The table below lists the calculated mean nearest-neighbour distance and formation energy of 7 crystals that contain aluminium. All values were obtained with PET-MAD-S 1.6+D3(BJ) in UPET 0.3.1.

| crystal | structure | mean nearest-neighbour distance (Å) | formation energy (eV/atom) |
|---|---|---|---|
| ScAlB2N4 | Pm | 1.64 | -1.1843 |
| ScAlN2 | Pna2_1 | 1.93 | -1.8140 |
| Al4AsP3 | Amm2 | 2.37 | -0.6820 |
| Al2Cu2TeSe3 | C2 | 2.42 | -0.6369 |
| AlInS3 | R32 | 2.45 | -1.0464 |
| Al4Te2SeS | P3 | 2.50 | -0.6321 |
| Al2Ga3InSb6 | Cm | 2.66 | -0.2068 |

Crystals with a higher formation energy tend, on the whole, to have a larger mean nearest-neighbour distance as well. One departure from the rule concerns ScAlB2N4 and ScAlN2. Although ScAlB2N4 has the higher formation energy (-1.1843 eV/atom, compared with -1.8140 eV/atom), its mean nearest-neighbour distance of 1.64 Å is smaller than the 1.93 Å of ScAlN2. The spread in formation energy is bounded by ScAlN2, at -1.8140 eV/atom, and Al2Ga3InSb6, at -0.2068 eV/atom.